The data set covers 11 crystals that contain antimony. For each crystal it gives mean nearest-neighbour distance and shear modulus, calculated with MACE-MPA-0 using MACE 0.3.16.

| crystal | mean nearest-neighbour distance (Å) | shear modulus (GPa) |
|---|---|---|
| Bi2Sb2Te3Se3 (Pm) | 2.78 | 6.8 |
| ZnCdSn2Sb4 (Aem2) | 2.72 | 11.3 |
| Na4Bi3SbSe8 (R-3m) | 2.97 | 19.1 |
| In3SbAs2 (Cmc2_1) | 2.71 | 19.2 |
| GaIn2Sb3 (C222) | 2.75 | 19.8 |
| BiSb (rock salt) | 3.19 | 20.6 |
| Ga6Sb5As (P3m1) | 2.63 | 25.5 |
| Ga6Sb3AsP2 (P31m) | 2.48 | 30.3 |
| Al3B2Sb2As3 (R3m) | 2.35 | 31.4 |
| Al3GaSbAs2P (Cm) | 2.45 | 32.2 |
| Al6SbAs3P2 (Cm) | 2.43 | 36.5 |

The shear moduli mostly run against the mean nearest-neighbour distances. A crystal with a larger mean nearest-neighbour distance usually has a lower shear modulus. BiSb and ZnCdSn2Sb4 are one exception to this. The mean nearest-neighbour distance of BiSb is larger (3.19 Å against 2.72 Å). Its shear modulus is higher (20.6 GPa against 11.3 GPa).